We calculated the work function, band gap and mean nearest-neighbour distance of 9 films that contain arsenic with LDA, using Quantum ESPRESSO. The table collects the results.

| crystal | crystal structure | film | work function (eV) | band gap (eV) | mean nearest-neighbour distance (Å) |
|---|---|---|---|---|---|
| AlB3As2P2(11-20) | R3m | 5.1 Å | 5.6 | 0.00 | 1.99 |
| ZnSiAsP(11-20) | R3m | 5.7 Å | 5.5 | 0.00 | 2.25 |
| Al4InSbAs4(010) | Imm2 | 6.2 Å | 5.2 | 0.00 | 2.48 |
| TaAs(100) | I4_1md | 6.8 Å | 5.0 | 0.00 | 2.53 |
| PdAs2(001) | C2/c | 8.0 Å | 5.0 | 0.00 | 2.43 |
| CrCoAs(100) | P4/nmm | 7.0 Å | 4.8 | 0.00 | 2.34 |
| SbAs(11-20) | R3m | 4.0 Å | 4.6 | 0.00 | 2.67 |
| Sn2AsI(11-20) | R-3m | 6.4 Å | 4.6 | 0.00 | 2.88 |
| SrPtAs(11-20) | P6_3/mmc | 8.4 Å | 4.0 | 0.00 | 2.62 |

The mean nearest-neighbour distance ranges from 1.99 Å for AlB3As2P2(11-20) up to 2.88 Å for Sn2AsI(11-20). Crystals with a larger mean nearest-neighbour distance mostly have a smaller work function. Compare Al4InSbAs4(010) and CrCoAs(100). The mean nearest-neighbour distance of Al4InSbAs4(010) is larger, 2.48 Å against 2.34 Å, but its work function is larger: 5.2 eV against 4.8 eV.